# Calculated substitution energy and density of states near the Fermi level of point defects in crystals that contain antimony

The table below covers 8 point defects in crystals that contain antimony. For each one it gives the substitution energy and density of states near the Fermi level as I computed them with PBE+D3(BJ) in VASP.

```
crystal,crystal structure,defect,substitution energy (eV),DOS within 0.4 eV of the Fermi level (states/eV per atom)
SbI4,Imma,"Pb-doped, cell of 30 atoms",-0.47,0.63
Sb2AsS2,C2/m,"Te-doped, cell of 30 atoms",0.17,0.11
SbAs7,Pm,"P-doped, cell of 32 atoms",0.18,0.17
GaCuSb2Te5,P3m1,"Bi-doped, cell of 36 atoms",0.32,0.38
VSbS4,P-6m2,"Pb-doped, cell of 24 atoms",0.71,0.58
VSbSe4,P-6m2,"W-doped, cell of 24 atoms",0.75,0.53
ZnSiSb2,R3m,"Ag-doped, cell of 28 atoms",0.76,0.27
NbSbS4,P-6m2,"Mo-doped, cell of 24 atoms",0.82,0.49
```

I get the highest density of states near the Fermi level for Pb-doped SbI4, 0.63 states/eV per atom, and the lowest density of states near the Fermi level for Te-doped Sb2AsS2, 0.11 states/eV per atom. As far as I can tell, the density of states near the Fermi level doesn't follow the substitution energy here, in either direction. I find almost equal substitution energy values for W-doped VSbSe4 and Ag-doped ZnSiSb2, 0.75 eV and 0.76 eV, but a clear gap in the density of states near the Fermi level, 0.53 states/eV per atom against 0.27 states/eV per atom.